The table below lists the Young's modulus and bulk modulus of 14 crystals of three elements, all calculated with PBE in Quantum ESPRESSO 7.5.

<table>
<tr><th>crystal</th><th>Young's modulus (GPa)</th><th>bulk modulus (GPa)</th></tr>
<tr><td>AgBF4 (Cmcm)</td><td>17.2</td><td>25.2</td></tr>
<tr><td>LiBF4 (P-43m)</td><td>43.2</td><td>38.4</td></tr>
<tr><td>Ca3Se2S (P-6m2)</td><td>74.4</td><td>48.9</td></tr>
<tr><td>Y2MgSe4 (spinel)</td><td>50.8</td><td>52.5</td></tr>
<tr><td>LiBeAs (P4/nmm)</td><td>84.3</td><td>54.5</td></tr>
<tr><td>La3InC (Pm-3m)</td><td>90.1</td><td>56.0</td></tr>
<tr><td>CsMnF3 (cubic perovskite)</td><td>70.6</td><td>59.3</td></tr>
<tr><td>GaInS3 (R32)</td><td>66.3</td><td>77.0</td></tr>
<tr><td>GeSnO3 (cubic perovskite)</td><td>188.3</td><td>153.2</td></tr>
<tr><td>MgSiO3 (C2/m)</td><td>159.7</td><td>158.2</td></tr>
<tr><td>ScIn3N4 (Pm-3m)</td><td>247.1</td><td>164.9</td></tr>
<tr><td>CaTiO3 (cubic perovskite)</td><td>262.6</td><td>176.2</td></tr>
<tr><td>Ga3InN4 (Pm-3m)</td><td>281.5</td><td>177.7</td></tr>
<tr><td>ScInN2 (C2/m)</td><td>264.2</td><td>178.2</td></tr>
</table>

No crystal here exceeds ScInN2 in bulk modulus, which reaches 178.2 GPa, and none falls below AgBF4, at 25.2 GPa. There is a general tendency in the table for a higher Young's modulus to go along with a higher bulk modulus. One exception is LiBeAs. Its Young's modulus of 84.3 GPa is higher than the 66.3 GPa of GaInS3, but its bulk modulus, at 54.5 GPa, is lower than that of GaInS3, at 77.0 GPa. On average, the bulk modulus is 173.6 GPa for the 3 crystals that contain nitrogen and 81.8 GPa for the remaining ones.